**Density of states near the Fermi level, degree of spin polarisation near the Fermi level and net spin moment per atom for a set of crystals of three elements**

revPBE calculations performed in VASP provide the density of states near the Fermi level, degree of spin polarisation near the Fermi level and net spin moment per atom of the 12 crystals of three elements collected here. Prior to these calculations, all structures were relaxed with PBE.

| crystal | structure | DOS within 0.2 eV of the Fermi level (states/eV per atom) | degree of spin polarisation (%) | net moment per atom (μB) |
|---|---|---|---|---|
| Ti6GaPb | Pm-3 | 1.434 | 6 | 0.05 |
| CoRuB | Fmmm | 0.931 | 26 | 0.51 |
| Fe2CoCu | Pmmm | 0.882 | 61 | 1.69 |
| CoPdB | Fmmm | 0.881 | 50 | 0.35 |
| CoNiB | Fmmm | 0.851 | 27 | 0.24 |
| MnCoPd2 | Pmmm | 0.832 | 65 | 1.60 |
| MnCoB | Fmmm | 0.800 | 3 | 0.79 |
| MnMoSi2 | P2_1 | 0.752 | 2 | 0.46 |
| FeCoB | Fmmm | 0.750 | 26 | 1.01 |
| MnGa2Mo | P2_1/m | 0.594 | 10 | 0.62 |
| MnMoGe2 | P2_1 | 0.563 | 1 | 0.64 |
| NbCrO4 | Cmmm | 0.150 | 95 | 0.50 |

Density of states near the Fermi level and net spin moment per atom do not appear to be related in any clear way here.